The 7 crystals of space group C2/m in the table below are compared by their minimum direct gap, effective hole mass and effective electron mass, which were computed with VASP at the r2SCAN level. The crystal structures used here had already been relaxed with r2SCAN+D3(BJ) before these calculations were carried out. While the other values come from the calculations, the mean atomic mass is fixed by the formula of each crystal.

| crystal | minimum direct gap (eV) | mean atomic mass (u) | hole mass (mₑ) | electron mass (mₑ) |
|---|---|---|---|---|
| ZrMo2O8 | 3.46 | 37 | 2.248 | 1.0 |
| WMoTeSe3 | 1.24 | 107 | 1.088 | 0.6 |
| HfSn2S6 | 1.47 | 68 | 0.755 | 0.8 |
| TiSn2S6 | 0.94 | 53 | 0.680 | 1.1 |
| GaSe | 1.83 | 74 | 0.321 | 0.3 |
| Bi2Sb4Te3Se6 | 0.63 | 117 | 0.313 | 0.1 |
| AsPTe3 | 0.63 | 98 | 0.131 | 0.1 |

Taking only the 3 crystals that contain tellurium, the mean minimum direct gap is 0.83 eV, while for the remaining crystals it is 1.93 eV. In most cases, the crystals with a larger minimum direct gap are also the ones whose effective hole mass is larger, so the two properties tend to rise together. One exception can be seen when comparing GaSe with WMoTeSe3. Although GaSe has the larger minimum direct gap (1.83 eV against 1.24 eV), its effective hole mass of 0.321 mₑ is smaller than that of WMoTeSe3, which is 1.088 mₑ.